The following table gives calculated values of lattice parameter c, band gap and lattice parameter b for 9 crystals of space group P2/m that contain nitrogen. All values were obtained with LDA in Quantum ESPRESSO.

<table>
<tr><th>crystal</th><th>c (Å)</th><th>band gap (eV)</th><th>b (Å)</th></tr>
<tr><td>TiNbN2</td><td>7.38</td><td>0.00</td><td>3.00</td></tr>
<tr><td>HfNb2VN4</td><td>5.32</td><td>0.00</td><td>3.06</td></tr>
<tr><td>TaNbN2</td><td>7.53</td><td>0.00</td><td>3.08</td></tr>
<tr><td>HfTaNb2N4</td><td>5.36</td><td>0.00</td><td>3.11</td></tr>
<tr><td>Sc2AlInN4</td><td>5.42</td><td>1.31</td><td>3.13</td></tr>
<tr><td>YScGaInN4</td><td>5.64</td><td>1.47</td><td>3.25</td></tr>
<tr><td>YAlIn2N4</td><td>5.56</td><td>0.48</td><td>3.26</td></tr>
<tr><td>YScIn2N4</td><td>5.72</td><td>1.82</td><td>3.30</td></tr>
<tr><td>SrCaBrN</td><td>7.32</td><td>1.81</td><td>3.73</td></tr>
</table>

Crystals with a larger band gap tend, on the whole, to have a larger lattice parameter b as well. One departure concerns Sc2AlInN4 and YAlIn2N4. With a band gap of 1.31 eV, Sc2AlInN4 exceeds YAlIn2N4 (0.48 eV), while its lattice parameter b, at 3.13 Å, is smaller than that of YAlIn2N4, at 3.26 Å.